## The lattice parameter c, density and elastic constant C12 of crystals of the WC type, as calculated

Below are the lattice parameter c, density and elastic constant C12 of 9 crystals of the WC type, all calculated with MACE-MPA-0 in MACE.

```
crystal	c (Å)	density (g/cm³)	C12 (GPa)
TmSc	5.342	6.5	27.6
AgMo	4.935	10.3	185.0
NbCu	4.640	8.2	198.7
HfFe	3.933	11.8	135.2
NbP	3.307	6.6	125.9
TaC	2.887	13.8	223.6
WC	2.874	15.9	306.1
MoC	2.854	8.7	225.7
CrC	2.614	6.5	223.2
```

There is a tendency for a larger lattice parameter c to come with a lower elastic constant C12. Against this, AgMo has a larger lattice parameter c than NbP (4.935 Å against 3.307 Å), while its elastic constant C12 is higher: 185.0 GPa against 125.9 GPa. The 4 crystals that contain carbon have a mean elastic constant C12 of 244.7 GPa, and the others one of 134.5 GPa. Looking at elastic constant C12, WC comes out highest at 306.1 GPa and TmSc lowest at 27.6 GPa. With one element moving down its group, as in CrC 223.2 GPa, MoC 225.7 GPa, WC 306.1 GPa, the elastic constant C12 rises throughout.